# Band gap and ionisation energy for films with (11-20) faces

Given below: band gap and ionisation energy of 6 films with (11-20) faces. All values were calculated with vdW-DF-C09, using SIESTA 5.4.2.

```
crystal              crystal structure                     film  band gap (eV)  ionisation energy (eV)
Tl2BrCl(11-20)                    R-3m                    4.5 Å          3.749                     5.8
AlN(11-20)                    wurtzite                    4.7 Å          1.981                     5.5
YTlS2(11-20)                      R-3m                    4.0 Å          2.513                     5.3
Li5Ga5Te8Se2(11-20)                  –  11 Å, Se at the surface          0.715                     5.1
Li5Ga5Te8S2(11-20)                   –   11 Å, S at the surface          0.769                     5.1
LiGaTe2(11-20)                       –  11 Å, Te at the surface          0.638                     5.1
```

Range of the band gap: from 0.638 eV for LiGaTe2(11-20) to 3.749 eV for Tl2BrCl(11-20). In most cases, the crystal with the larger band gap also has the higher ionisation energy. Counterexample: YTlS2(11-20) and AlN(11-20). Band gap: 2.513 eV and 1.981 eV. Ionisation energy: 5.3 eV and 5.5 eV. So YTlS2(11-20) has the larger band gap and yet the lower ionisation energy. Average band gap of the 3 crystals that contain tellurium: 0.707 eV. Of the others: 2.748 eV.